## Calculated density of states near the Fermi level and mean nearest-neighbour distance of crystals of space group Pm-3

The table below lists the density of states near the Fermi level and mean nearest-neighbour distance of 6 crystals of space group Pm-3, calculated at the LDA level with GPAW.

| crystal | DOS within 0.2 eV of the Fermi level (states/eV per atom) | mean nearest-neighbour distance (Å) |
|---|---|---|
| AlMo6Si | 0.483 | 2.486 |
| AlMo6Ge | 0.499 | 2.509 |
| AlMo6Sn | 0.562 | 2.511 |
| AlGaMo6 | 0.422 | 2.512 |
| Ta7Ir | 0.844 | 2.622 |
| Ta6AlAg | 1.383 | 2.625 |

The largest mean nearest-neighbour distance in the table is found for Ta6AlAg, at 2.625 Å, and the smallest for AlMo6Si, at 2.486 Å. In general, a larger mean nearest-neighbour distance goes along with a higher density of states near the Fermi level in this set. For AlGaMo6 and AlMo6Ge the tendency does not hold. With 2.512 Å, the mean nearest-neighbour distance of AlGaMo6 is larger than the 2.509 Å of AlMo6Ge, yet its density of states near the Fermi level, 0.422 states/eV per atom, is lower than 0.499 states/eV per atom. While the mean nearest-neighbour distance hardly differs between Ta7Ir (2.622 Å) and Ta6AlAg (2.625 Å), the density of states near the Fermi level does, being 0.844 states/eV per atom for the former and 1.383 states/eV per atom for the latter.